### Formation energy, lattice parameter a, density and density of states near the Fermi level of crystals with the cubic Laves structure that contain tantalum from calculation

In what follows, 7 crystals with the cubic Laves structure that contain tantalum are compared by their formation energy, lattice parameter a, density and density of states near the Fermi level, all calculated with PBE in VASP.

<table>
<tr><th>crystal</th><th>formation energy (eV/atom)</th><th>a (Å)</th><th>density (g/cm³)</th><th>DOS within 0.2 eV of the Fermi level (states/eV per atom)</th></tr>
<tr><td>TaCr2</td><td>-0.11</td><td>6.9288</td><td>11.38</td><td>0.979</td></tr>
<tr><td>TaRu2</td><td>-0.05</td><td>7.2032</td><td>13.62</td><td>1.235</td></tr>
<tr><td>TaV2</td><td>-0.11</td><td>7.1340</td><td>10.35</td><td>1.349</td></tr>
<tr><td>TaCo2</td><td>-0.22</td><td>6.7199</td><td>13.08</td><td>1.422</td></tr>
<tr><td>TaCu2</td><td>0.16</td><td>6.9297</td><td>12.30</td><td>1.801</td></tr>
<tr><td>ZrTa2</td><td>0.07</td><td>7.8780</td><td>12.31</td><td>2.102</td></tr>
<tr><td>Hf2Ta</td><td>0.54</td><td>7.9617</td><td>14.16</td><td>2.116</td></tr>
</table>

Between TaCo2 and Hf2Ta lies the full spread in lattice parameter a, from 6.7199 Å to 7.9617 Å. As a rule, the lattice parameter a tends to be larger where the formation energy is higher. An exception appears with TaCu2 and TaRu2. Although TaCu2 has the higher formation energy (0.16 eV/atom against -0.05 eV/atom), its lattice parameter a of 6.9297 Å is smaller than the 7.2032 Å of TaRu2.